This table covers 10 films that contain tungsten. For each of them it gives the density of states near the Fermi level and work function. The values come from PBEsol calculations run in GPAW. Each crystal structure was first relaxed with PBE. The present values were calculated afterwards.

| crystal | crystal structure | film | DOS within 0.2 eV of the Fermi level (states/eV per atom) | work function (eV) |
|---|---|---|---|---|
| HfWTe8(100) | P422 | 19.8 Å | 0.530 | 4.865 |
| Ni5Ru3W2(110) | – | 9 Å, W at the surface | 1.320 | 4.795 |
| WSiC2(11-20) | P6_3mc | 4.7 Å | 0.330 | 4.770 |
| TaReW(10-10) | – | 8 Å, Re at the surface | 0.872 | 4.741 |
| TiW(010) | Cmmm | 13.7 Å | 1.490 | 4.657 |
| W2Si3Ge(010) | – | 12 Å, Ge at the surface | 0.553 | 4.469 |
| Hf2W10Si15Ge3(010) | – | 12 Å, Hf at the surface | 0.666 | 4.219 |
| Ta4W2C3(10-10) | – | 8 Å, W at the surface | 0.646 | 4.117 |
| NbW2(001) | I4/mmm | 4.8 Å | 2.045 | 4.059 |
| ZrWN2(11-20) | P-6m2 | 7.3 Å | 0.317 | 2.945 |

The work function ranges from 2.945 eV for ZrWN2(11-20) to 4.865 eV for HfWTe8(100). No clear tendency links the work function to the density of states near the Fermi level here. Ta4W2C3(10-10) and NbW2(001) are close in work function, with 4.117 eV and 4.059 eV. They are far apart in density of states near the Fermi level, with 0.646 states/eV per atom and 2.045 states/eV per atom.